Listed below are 6 point defects in crystals that contain palladium together with their outward shift of the neighbours, maximum shift of a host atom and defect formation energy. Each value is the result of a PET-OMat-S calculation performed in UPET 0.3.1.

| crystal | crystal structure | defect | mean outward shift of neighbours (Å) | max. shift of a host atom (Å) | defect formation energy (eV) |
|---|---|---|---|---|---|
| AlPd | CsCl type | Pd vacancy, cell of 31 atoms | -0.07 | 0.071 | -0.03 |
| Pd | fcc | Pd vacancy, cell of 26 atoms | -0.04 | 0.045 | 1.15 |
| MnPd2 | Pnma | Pd vacancy (site 1 of 2), cell of 23 atoms | -0.04 | 0.128 | 1.18 |
| PdTe2 | Pa-3 | Pd vacancy, cell of 23 atoms | -0.03 | 0.079 | 0.10 |
| ScPd3 | Cu3Au type | Pd-on-Sc antisite, cell of 32 atoms | -0.02 | 0.016 | -0.11 |
| PdSi | Pnma | Si-on-Pd antisite, cell of 32 atoms | 0.03 | 0.118 | 1.55 |

The defect formation energy ranges from -0.11 eV for the Pd-on-Sc antisite in ScPd3 to 1.55 eV for the Si-on-Pd antisite in PdSi. In general, the maximum shift of a host atom is larger where the defect formation energy is higher, with some exceptions. The tendency does not hold for the Pd vacancy in Pd and the Pd vacancy in AlPd: with 1.15 eV the defect formation energy of the Pd vacancy in Pd is higher than the -0.03 eV of the Pd vacancy in AlPd, while the maximum shift of a host atom of the Pd vacancy in Pd, 0.045 Å, is smaller than that of the Pd vacancy in AlPd, 0.071 Å. The defects are neutral, and each energy is referenced to the pure elements as the source or sink of the exchanged atoms.